Calculations with revPBE+D3(BJ) in CP2K supplied the mean nearest-neighbour distance and band gap of the 13 crystals of two elements shown in the table.

| crystal | mean nearest-neighbour distance (Å) | band gap (eV) |
|---|---|---|
| HgS (P3_221) | 2.44 | 0.91 |
| BAs (wurtzite) | 2.04 | 1.18 |
| CaBi2 (Cmcm) | 3.24 | 0.00 |
| LaCu2 (P6/mmm) | 2.69 | 0.00 |
| Al2O3 (R-3c) | 1.85 | 6.35 |
| AuHg3 (Cu3Au type) | 3.09 | 0.00 |
| GaS (P6_3/mmc) | 2.34 | 1.44 |
| CeO2 (fluorite) | 2.36 | 1.72 |
| CaF2 (fluorite) | 2.39 | 7.35 |
| AgTe3 (Im-3m) | 3.01 | 0.00 |
| AlF3 (R-3c) | 1.81 | 8.15 |
| NaI (rock salt) | 3.18 | 3.99 |
| BN (wurtzite) | 1.55 | 5.29 |

Where the mean nearest-neighbour distance is larger, the band gap is usually smaller. Take NaI and HgS. The mean nearest-neighbour distance of NaI is larger, 3.18 Å against 2.44 Å, but its band gap, 3.99 eV, is larger than that of HgS, 0.91 eV. The tendency is also broken by CaF2 and BAs, since the larger mean nearest-neighbour distance belongs to CaF2 (2.39 Å, against 2.04 Å for BAs) while CaF2 has the larger band gap (7.35 eV, against 1.18 eV). A close match in mean nearest-neighbour distance between CeO2 (2.36 Å) and CaF2 (2.39 Å) does not extend to the band gap, which is 1.72 eV and 7.35 eV respectively.